### Calculated density and volume per atom of crystals of two elements

For 20 crystals of two elements, the table lists density and volume per atom. These are calculated values, obtained with PBE+D4 in the unnamed code. I worked out the mean atomic mass from each formula, so it isn't a product of the calculations.

```
crystal             mean atomic mass (u)  density (g/cm³)  volume per atom (Å³)
TlBr (CsCl type)                  142.14             6.70                  35.2
TlCl (CsCl type)                  119.91             6.46                  30.8
HgSe (zinc blende)                139.78             7.89                  29.4
InSe (R3m)                         96.90             5.51                  29.2
As2Se (I4_1/amd)                   76.27             6.01                  21.1
InP (rock salt)                    72.90             5.93                  20.4
NaB (rock salt)                    16.90             1.48                  18.9
InPd (CsCl type)                  110.62            10.53                  17.4
LiCl (rock salt)                   21.20             2.14                  16.5
EuO (rock salt)                    83.98             8.84                  15.8
CaF2 (fluorite)                    26.02             3.15                  13.7
Cu3N (ReO3 type)                   51.16             6.26                  13.6
AlRu (CsCl type)                   64.03             8.05                  13.2
NiSi2 (fluorite)                   38.29             4.91                  13.0
SiO2 (P3_221)                      20.03             2.64                  12.6
HfN (rock salt)                    96.25            13.83                  11.6
GaN (zinc blende)                  41.87             6.10                  11.4
Ni2Si (Pnma)                       48.49             7.55                  10.7
MgB2 (P6/mmm)                      15.31             2.72                   9.3
TiB2 (P6/mmm)                      23.16             4.63                   8.3
```

HfN has the highest density in the table, at 13.83 g/cm³, and NaB the lowest, at 1.48 g/cm³. In most cases a higher density goes with a higher mean atomic mass, although there are exceptions.

Ni2Si goes against this: its density is higher than that of InSe (7.55 g/cm³ against 5.51 g/cm³), yet its mean atomic mass is lower (48.49 u against 96.90 u). InSe is the less dense of the two even though its atoms are heavier. The reason is that they take up more room, 29.2 Å³ per atom against 10.7 Å³ for Ni2Si. The 3 crystals that contain boron have a mean density of 2.94 g/cm³, compared with 6.62 g/cm³ for the rest.